## Crystals of space group R32: density, formation energy and volume per atom

Below are the density, formation energy and volume per atom of 11 crystals of space group R32. All values come from calculations with PBEsol in VASP 6.6.1.

| crystal | density (g/cm³) | formation energy (eV/atom) | volume per atom (Å³) |
|---|---|---|---|
| LaRu2BiO6 | 8.94 | -1.6251 | 12.005 |
| BeCd5 | 8.36 | 0.2301 | 18.910 |
| SnSb5 | 7.59 | 0.1620 | 26.510 |
| Cr6Ge5P | 7.46 | -0.0611 | 13.095 |
| BaZrAl2O6 | 5.80 | -2.9928 | 10.835 |
| LiFe2AgO6 | 5.74 | -1.0009 | 9.336 |
| CsLiNb2Se6 | 5.46 | -0.7282 | 24.327 |
| AlGaO3 | 5.25 | -2.5425 | 9.146 |
| NaLiTa2S6 | 4.90 | -0.9458 | 19.805 |
| Mg6P3Br2Cl | 2.54 | -0.8259 | 23.613 |
| Mg3S2 | 2.21 | -0.6840 | 20.596 |

The volume per atom and the formation energy tend to rise together: crystals with a larger volume per atom mostly show a higher formation energy. Compare CsLiNb2Se6 and BeCd5. Although the volume per atom of CsLiNb2Se6 is larger (24.327 Å³ against 18.910 Å³), its formation energy (-0.7282 eV/atom) is lower than the 0.2301 eV/atom of BeCd5.